Crystals that contain sodium: density of states near the Fermi level and maximum zone-centre phonon frequency without LO shift

For 9 crystals that contain sodium we calculated the density of states near the Fermi level and maximum zone-centre phonon frequency without LO shift with PBE in GPAW, and the table collects those values.

```
crystal,DOS within 0.2 eV of the Fermi level (states/eV per atom),"max. phonon at Γ, no LO shift (cm⁻¹)"
NaLiHg (P-6m2),0.51,252.53
NaGe2 (CdI2 type),0.47,243.50
NaAs (P4/mmm),0.36,206.83
NaAu2 (cubic Laves),0.25,193.75
NaYBi (I4/mmm),0.45,185.29
NaBiTe2 (P4/mmm),0.23,178.54
Na2InTl (F-43m),0.31,155.17
NaHg2 (P6/mmm),0.35,109.28
RbNaAu2 (Heusler),0.08,102.13
```

So density of states near the Fermi level and maximum zone-centre phonon frequency without LO shift tend to rise together, and a higher density of states near the Fermi level generally means a higher maximum zone-centre phonon frequency without LO shift. Against the trend, NaHg2 has a higher density of states near the Fermi level than NaAu2, 0.35 states/eV per atom against 0.25 states/eV per atom, and a maximum zone-centre phonon frequency without LO shift that is lower, 109.28 cm⁻¹ against 193.75 cm⁻¹. The maximum zone-centre phonon frequency without LO shift spans from 102.13 cm⁻¹ for RbNaAu2 up to 252.53 cm⁻¹ for NaLiHg.